Below are 10 films with (11-20) faces. Their ionisation energy, minimum direct gap and electron affinity come from calculations with AM05 in Quantum ESPRESSO 7.5. The crystal structures were relaxed with PBEsol before these calculations.

<table>
<tr><th>crystal</th><th>crystal structure</th><th>film</th><th>ionisation energy (eV)</th><th>minimum direct gap (eV)</th><th>electron affinity (eV)</th></tr>
<tr><td>In2SbAs(11-20)</td><td>P3m1</td><td>8.9 Å</td><td>4.845</td><td>1.0</td><td>3.861</td></tr>
<tr><td>GaAlSb2(11-20)</td><td>R3m</td><td>8.7 Å</td><td>4.657</td><td>1.0</td><td>4.013</td></tr>
<tr><td>ZnSiN2(11-20)</td><td>R3m</td><td>9.2 Å</td><td>5.366</td><td>1.2</td><td>4.168</td></tr>
<tr><td>Si3Ge(11-20)</td><td>R3m</td><td>5.8 Å, H-capped</td><td>4.674</td><td>1.4</td><td>3.246</td></tr>
<tr><td>AlGaPN(11-20)</td><td>P3m1</td><td>6.9 Å</td><td>5.180</td><td>1.5</td><td>3.659</td></tr>
<tr><td>AlGa4P5(11-20)</td><td>R3m</td><td>7.7 Å</td><td>5.355</td><td>1.6</td><td>4.192</td></tr>
<tr><td>GaInP2(11-20)</td><td>R3m</td><td>8.0 Å</td><td>5.234</td><td>1.6</td><td>3.940</td></tr>
<tr><td>AlInP2(11-20)</td><td>R3m</td><td>8.0 Å</td><td>5.467</td><td>1.7</td><td>4.071</td></tr>
<tr><td>ZnTe(11-20)</td><td>wurtzite</td><td>8.6 Å</td><td>5.275</td><td>2.1</td><td>3.157</td></tr>
<tr><td>CaMgTe2(11-20)</td><td>P3m1</td><td>9.5 Å</td><td>5.394</td><td>2.6</td><td>2.810</td></tr>
</table>

For ionisation energy, ZnSiN2(11-20) and CaMgTe2(11-20) are almost equal (5.366 eV and 5.394 eV). For minimum direct gap, they are clearly apart (1.2 eV and 2.6 eV). The ionisation energy and the minimum direct gap tend to rise together. A crystal with a higher ionisation energy usually has a larger minimum direct gap too. The trend does not hold for ZnSiN2(11-20) and GaInP2(11-20). ZnSiN2(11-20) has an ionisation energy of 5.366 eV and GaInP2(11-20) one of 5.234 eV. Still, the minimum direct gap of ZnSiN2(11-20) is smaller: 1.2 eV against 1.6 eV.